Crystals of space group P2/m that contain bromine: lattice parameter b, lattice parameter c, formation energy and mean nearest-neighbour distance

We ran rev-vdW-DF2 calculations in VASP on 7 crystals of space group P2/m that contain bromine, and the table shows the resulting lattice parameter b, lattice parameter c, formation energy and mean nearest-neighbour distance.

```
crystal  b (Å)  c (Å)  formation energy (eV/atom)  mean nearest-neighbour distance (Å)
SnPbBr4  4.367   7.56                     -1.0726                                 3.02
CdPbBr4  4.156   7.41                     -1.1012                                 2.86
CaZnBr4  3.953   6.95                     -1.6595                                 2.71
ZnCdBr4  3.874   6.77                     -1.0626                                 2.68
MgZnBr4  3.797   6.58                     -1.4127                                 2.65
MnZnBr4  3.789   6.59                     -1.0054                                 2.65
CoNiBr4  3.612   6.37                     -0.5433                                 2.54
```

The mean nearest-neighbour distance and the lattice parameter c broadly move together here, with a larger mean nearest-neighbour distance typically paired with a larger lattice parameter c. Of all the crystals in the table, SnPbBr4 has the largest lattice parameter c at 7.56 Å, while CoNiBr4 has the smallest at 6.37 Å.